# Density of states near the Fermi level and maximum shift of a host atom of point defects in crystals that contain platinum

Calculations with LDA, performed in the unnamed code, provide the density of states near the Fermi level and maximum shift of a host atom of the 8 point defects in crystals that contain platinum gathered in the following table.

```
crystal     crystal structure                                                      defect  DOS within 0.4 eV of the Fermi level (states/eV per atom)  max. shift of a host atom (Å)
Cu4Pt                    R-3m        Cu vacancy (next to 9 Cu and 3 Pt), cell of 34 atoms                                                       0.34                          0.032
HgPt2Se3                P-3m1                                Hg vacancy, cell of 35 atoms                                                       0.20                          0.047
Pt2SiGe                Pmc2_1  Pt vacancy (next to 4 Ge, 4 Pt and 2 Si), cell of 31 atoms                                                       0.26                          0.264
MnCoNi3Pt3              P-4m2                            C interstitial, cell of 33 atoms                                                       1.27                          0.132
BaPtP                   P2_13                                 P vacancy, cell of 23 atoms                                                       0.41                          0.350
Nb2PtIrMo4                 Pm           Mo-on-Nb antisite (site 2 of 2), cell of 32 atoms                                                       1.02                          0.070
PdPtSiGe                   Pm        Si vacancy (next to 2 Pd and 4 Pt), cell of 31 atoms                                                       0.26                          0.157
Fe3CoNiPt                P3m1                                Ni vacancy, cell of 35 atoms                                                       1.04                          0.215
```

Within this table, the density of states near the Fermi level and the maximum shift of a host atom show no clear relation to each other. At one end of the range stands the P vacancy in BaPtP, with a maximum shift of a host atom of 0.350 Å, and at the other the Cu vacancy in Cu4Pt, with 0.032 Å.